### Formation energy and effective electron mass of crystals that contain lithium

The following 10 crystals that contain lithium are listed with their formation energy and effective electron mass, as calculated with PBEsol in the unnamed program.

```
crystal	formation energy (eV/atom)	electron mass (mₑ)
LiScRhSb (F-43m)	-0.892	0.507
Li6SiSn2F18 (P3)	-2.875	0.972
Na3LiC2O6 (P-6m2)	-1.738	0.672
Li2GeF6 (P321)	-2.759	0.825
LiNbS3 (R3c)	-0.969	0.392
NaLiCO3 (P6_3/mmc)	-1.716	0.739
NaLi3C2O6 (P-3m1)	-1.763	0.816
Li6Si2SnF18 (P3)	-3.022	1.541
Li2SiF6 (P321)	-3.168	0.665
Li9Sb2As (Immm)	-0.667	0.378
```

Crystals with a higher formation energy tend to have a smaller effective electron mass. Li2GeF6 and Li2SiF6 go against this tendency. The formation energy of Li2GeF6 is higher (-2.759 eV/atom against -3.168 eV/atom), while its effective electron mass is larger: 0.825 mₑ against 0.665 mₑ. Of the crystals listed, 3 contain silicon. Their mean effective electron mass is 1.059 mₑ, while that of the others is 0.618 mₑ. The effective electron mass ranges from 0.378 mₑ for Li9Sb2As to 1.541 mₑ for Li6Si2SnF18.